# A data brief on crystals with the antifluorite structure: band gaps

We calculated the band gaps of 17 crystals with the antifluorite structure with LDA, using the unnamed plane-wave code. The results are summarized in the table. The mean atomic mass in the table follows from the chemical formula alone.

```
crystal,mean atomic mass (u),band gap (eV)
K2Te,68.60,2.14
Na2O,20.66,1.89
Mg2Sn,55.77,0.00
Al2Cu,39.17,0.00
Al2Pt,83.01,0.00
Ir2P,138.47,0.00
Na2Te,57.86,2.06
K2O,31.40,2.01
K2S,36.75,2.31
Na2S,26.01,2.48
Li2Se,30.95,2.74
Al2Au,83.64,0.00
Ge2Sn,87.99,0.00
Tl2Te,178.79,0.79
Li2Te,47.16,2.28
Li2S,15.31,3.12
K2Se,52.39,2.07
```

In most cases, a crystal whose band gap is larger has a lower mean atomic mass. For K2Te and Al2Cu, the relation is reversed. The band gap of K2Te is larger (2.14 eV against 0.00 eV), but its mean atomic mass is higher (68.60 u against 39.17 u). Consider K2O 2.01 eV, K2S 2.31 eV, K2Se 2.07 eV, K2Te 2.14 eV. A single element moves down its group, yet the band gap does not change in one direction only. The mean band gap is 0.00 eV among the 3 crystals that contain aluminium and 1.71 eV among those that do not.